This table holds the electron affinity and band gap for 13 films with (111) faces. None of it is measured: the numbers were computed with HSE06, using VASP. We did not relax the structures again here. They come from an earlier relaxation with PBEsol.

| crystal | crystal structure | film | electron affinity (eV) | band gap (eV) |
|---|---|---|---|---|
| CaF2(111) | fluorite | 6.2 Å | 1.15 | 8.47 |
| SrF2(111) | – | 10 Å, F at the surface | 1.08 | 8.25 |
| Sr3H2F4(111) | – | 10 Å, H at the surface | 1.05 | 5.39 |
| Li2Se(111) | antifluorite | 6.9 Å | 1.27 | 4.01 |
| Cs2GeCl6(111) | Fm-3m | 11.8 Å | 3.84 | 3.70 |
| CeO2(111) | fluorite | 9.3 Å | 3.67 | 3.55 |
| C(111) | diamond | 8.2 Å, H-capped | 0.79 | 3.54 |
| Cu2O(111) | Pn-3m | 9.7 Å | 3.75 | 1.92 |
| Si3Cl(111) | – | 9 Å, H-capped, Cl at the surface | 4.56 | 1.62 |
| Si(111) | diamond | 12.6 Å, H-capped | 3.56 | 1.60 |
| Ag2O(111) | Pn-3m | 8.1 Å | 4.15 | 1.59 |
| Ge3F(111) | – | 10 Å, H-capped, F at the surface | 6.65 | 0.93 |
| Ge4Br(111) | – | 13 Å, H-capped, Br at the surface | 4.93 | 0.91 |

The electron affinity and the band gap mostly move in opposite directions here, with a few crystals out of step. For CaF2(111) and C(111) the rule breaks down. The electron affinity is 1.15 eV for CaF2(111) and 0.79 eV for C(111), while the band gap is 8.47 eV for CaF2(111) and 3.54 eV for C(111), so the band gap of CaF2(111) is larger. Another case is Cs2GeCl6(111) against Si(111). With 3.84 eV, Cs2GeCl6(111) has a larger electron affinity than Si(111) with 3.56 eV, and still the band gap of Cs2GeCl6(111), 3.70 eV, is larger than that of Si(111), 1.60 eV. Averaged over the 4 crystals that contain fluorine, the band gap is 5.76 eV, compared with 2.49 eV for the remaining ones. The band gap ranges from 0.91 eV for Ge4Br(111) up to 8.47 eV for CaF2(111).